### Table of shear modulus and product of resistivity and mean free path for crystals that contain aluminium

The shear modulus and product of resistivity and mean free path given here for 14 crystals that contain aluminium are results of PBEsol calculations run in VASP.

| crystal | shear modulus (GPa) | resistivity × mean free path (×10⁻¹⁶ Ω m²) |
|---|---|---|
| AlNi2Cu (P4/mmm) | 91 | 18.12 |
| Al3Co2Ir (P4/mmm) | 121 | 17.30 |
| Hf2AlN (R-3m) | 95 | 16.16 |
| LaAl2 (cubic Laves) | 49 | 15.62 |
| TiAl2Cu (P4/mmm) | 81 | 13.08 |
| Al2NiRu (Heusler) | 93 | 12.59 |
| AlCu (NiAs type) | 54 | 11.80 |
| CaAl2 (cubic Laves) | 45 | 11.36 |
| TiAl2Ag (I-4m2) | 54 | 9.91 |
| Al3Ni (P-6m2) | 26 | 9.77 |
| AlCuAgIr (P3m1) | 70 | 9.62 |
| ZrAl3 (Cu3Au type) | 71 | 9.52 |
| AlCu2Ag (P-3m1) | 44 | 9.50 |
| AlCu2Ag (Heusler) | 25 | 7.55 |

Among these crystals, the product of resistivity and mean free path is largest for AlNi2Cu (18.12 ×10⁻¹⁶ Ω m²) and smallest for AlCu2Ag (Heusler) (7.55 ×10⁻¹⁶ Ω m²). As a tendency, the product of resistivity and mean free path increases with the shear modulus. An exception appears when ZrAl3 is compared with LaAl2. With a shear modulus of 71 GPa against 49 GPa, ZrAl3 has the higher shear modulus, while its product of resistivity and mean free path (9.52 ×10⁻¹⁶ Ω m²) is smaller than that of LaAl2 (15.62 ×10⁻¹⁶ Ω m²). A similar exception appears for AlCuAgIr relative to CaAl2. Its shear modulus is higher (70 GPa against 45 GPa), while its product of resistivity and mean free path is smaller (9.62 ×10⁻¹⁶ Ω m² against 11.36 ×10⁻¹⁶ Ω m²). The mean product of resistivity and mean free path is 9.14 ×10⁻¹⁶ Ω m² for the 4 crystals that contain silver and 13.53 ×10⁻¹⁶ Ω m² for the others.